Here are 8 crystals of space group Pmn2_1. The columns show transverse speed of sound and Young's modulus. These are calculated values. The method is PBEsol, and the program is GPAW 26.7.0. The atomic mass values are not results of the calculations. They follow from the composition in the formula.

| crystal | transverse speed of sound (km/s) | Young's modulus (GPa) | mean atomic mass (u) |
|---|---|---|---|
| AlCuTe2 | 2.1 | 61 | 86.4 |
| CuBiPCl | 1.7 | 51 | 84.7 |
| Ga2SbAs | 2.5 | 87 | 84.0 |
| FePI | 3.2 | 168 | 71.2 |
| Ga2AsCl | 1.6 | 26 | 62.5 |
| Al2AsP | 3.7 | 108 | 40.0 |
| K2Na2AsCl | 1.7 | 17 | 39.1 |
| K2Na2PCl | 2.0 | 20 | 31.8 |

The Young's modulus tends to follow the transverse speed of sound. Crystals whose transverse speed of sound is higher mostly have a Young's modulus that is higher. An exception is K2Na2AsCl compared with Ga2AsCl. Its transverse speed of sound is higher: 1.7 km/s versus 1.6 km/s. Its Young's modulus is lower: 17 GPa versus 26 GPa.